Each of the 14 crystals that contain lead in the table has been treated with HSE06 in VASP 6.6.1, and the minimum direct gap, volume per atom and formation energy given there are the results of these calculations.

```
crystal,minimum direct gap (eV),volume per atom (Å³),formation energy (eV/atom)
Sn3PbTe4 (Pm-3m),0.22,32.7,-0.31
ZnHg2PbTe4 (R3m),0.84,36.4,-0.32
ZnHg2PbSe4 (R3m),0.88,30.0,-0.43
MgPbP2 (I-42d),1.15,26.2,-0.16
HgPbTe2 (P-4m2),1.35,41.6,-0.22
ZnHgPbSe3 (P3m1),1.55,30.3,-0.47
HgPbS2 (P-4m2),1.66,30.7,-0.24
SrGe2PbO6 (Fm-3m),1.89,11.1,-1.83
Cs2Pb2O3 (R-3m),2.09,27.8,-1.22
CsRbPb2Br6 (P4/mmm),2.30,42.2,-1.42
TlPbBr3 (I4/mcm),2.68,38.8,-1.00
CaSn2PbO6 (P4/mmm),3.45,13.2,-1.78
SiPb6O8 (F-43m),3.48,20.3,-1.49
SnPbO3 (I4/mcm),3.67,13.4,-1.40
```

At the upper end of the minimum direct gap values stands SnPbO3 with 3.67 eV. The lower end is held by Sn3PbTe4, with 0.22 eV. Where the minimum direct gap is larger, the formation energy is usually lower.

A comparison of SnPbO3 with SrGe2PbO6 runs the other way. With 3.67 eV against 1.89 eV, the minimum direct gap of SnPbO3 is larger, while its formation energy, -1.40 eV/atom against -1.83 eV/atom, is higher. In the case of MgPbP2 and Sn3PbTe4, the trend fails as well. With 1.15 eV, the minimum direct gap of MgPbP2 is larger than that of Sn3PbTe4 (0.22 eV), whereas the formation energy of MgPbP2, at -0.16 eV/atom, is higher than the -0.31 eV/atom of Sn3PbTe4.